Summary of work function and density of states near the Fermi level for films that contain lanthanum

Below are 6 films that contain lanthanum. Their work function and density of states near the Fermi level were calculated using LDA as implemented in PySCF. Before the calculations, the structures were relaxed using PBEsol.

\begin{tabular}{lrrrr}
\hline
crystal & crystal structure & film & work function (eV) & DOS within 0.2 eV of the Fermi level (states/eV per atom) \\
\hline
LaSe(110) & – & 8 Å, La at the surface & 2.79 & 0.6 \\
La2HgSi2Pb(010) & Imm2 & 6.8 Å & 3.39 & 0.6 \\
LaPbSe2(110) & – & 8 Å, Pb at the surface & 3.93 & 0.5 \\
LaC2(001) & I4/mmm & 13.1 Å & 4.38 & 0.3 \\
LaIrSi3(100) & I4mm & 8.5 Å & 4.40 & 0.5 \\
LaSbTe(100) & P4/nmm & 10.9 Å & 4.55 & 0.4 \\
\hline
\end{tabular}

Crystals with a larger work function tend to have a lower density of states near the Fermi level. Compare LaIrSi3(100) and LaC2(001): 4.40 eV against 4.38 eV for the work function, but 0.5 states/eV per atom against 0.3 states/eV per atom for the density of states near the Fermi level, so the density of states near the Fermi level of LaIrSi3(100) is higher despite its larger work function. LaC2(001) and LaIrSi3(100) are close in work function, 4.38 eV against 4.40 eV, but not in density of states near the Fermi level, 0.3 states/eV per atom against 0.5 states/eV per atom.